This table holds volume per atom, band gap and bulk modulus of 15 crystals of space group R-3, each computed with r2SCAN using the unnamed code.

```
crystal    volume per atom (Å³)  band gap (eV)  bulk modulus (GPa)
ScAl3O6                    9.79            5.6              197.33
Li2NbBiO6                 11.17            1.9              135.87
La2MnZnO6                 11.78            2.4              175.60
CoPtCl6                   20.93            1.3               41.98
CoPtBr6                   25.25            1.0               35.78
La2ScAlO6                 12.06            4.9              182.52
CaLa2MnO6                 13.01            3.1              139.79
MnNiF6                    11.41            1.9               40.22
Lu3AlO6                   12.35            5.0              177.19
PdPt3Se8                  19.78            0.0              111.74
Si                        18.18            0.0               86.89
Sn                        31.47            0.0               39.80
ZnSnO3                    11.40            2.2              170.18
CoPtF6                    12.26            1.4               42.81
GaInO3                    11.13            2.4              201.87
```

The bulk modulus spans 35.78 GPa (CoPtBr6) to 201.87 GPa (GaInO3). The band gap and the bulk modulus tend to rise together, with some exceptions. MnNiF6 and PdPt3Se8 run against this: MnNiF6 has the larger band gap (1.9 eV against 0.0 eV), yet its bulk modulus is lower, 40.22 GPa against 111.74 GPa. A further exception: Lu3AlO6 has the larger band gap (5.0 eV against 2.4 eV), yet its bulk modulus is lower than that of GaInO3 (177.19 GPa against 201.87 GPa). Whether every crystal here can actually be made is not settled by calculations of this kind. Some are known only on paper.